Results for crystals that contain germanium: volume per atom, minimum optical phonon frequency and maximum zone-centre phonon frequency without LO shift

Using UPET 0.3.1 with PET-OMat-S, we computed volume per atom, minimum optical phonon frequency and maximum zone-centre phonon frequency without LO shift for 8 crystals that contain germanium. The values follow.

```
crystal	structure	volume per atom (Å³)	min. optical phonon at Γ (cm⁻¹)	max. phonon at Γ, no LO shift (cm⁻¹)
Mg3Si2Ge2SnN8	P1	12.159	116.67	920
GeSnN2	I-42d	14.847	-177.79	736
NiPd2IrGe2	P-4m2	14.920	63.01	270
V2GeSn	P3m1	19.413	142.51	312
Si2Ge	I-4m2	21.393	102.65	472
Sr2Cu2SiGe	Pmm2	23.278	86.84	295
Ge6SnSe7	I4/mmm	24.135	-102.70	198
Ba4GeBr4	P-43m	48.661	34.65	120
```

The volume per atom spans from 12.159 Å³ for Mg3Si2Ge2SnN8 to 48.661 Å³ for Ba4GeBr4. A larger volume per atom mostly goes with a lower maximum zone-centre phonon frequency without LO shift. One case against the tendency is Si2Ge versus NiPd2IrGe2: volume per atom 21.393 Å³ against 14.920 Å³, but maximum zone-centre phonon frequency without LO shift 472 cm⁻¹ against 270 cm⁻¹, so the maximum zone-centre phonon frequency without LO shift of Si2Ge is higher. With almost equal volumes per atom of 14.847 Å³ and 14.920 Å³, GeSnN2 and NiPd2IrGe2 still differ clearly in maximum zone-centre phonon frequency without LO shift: 736 cm⁻¹ against 270 cm⁻¹. Frequencies listed as negative are imaginary. Their presence means the structure is not stable in this form.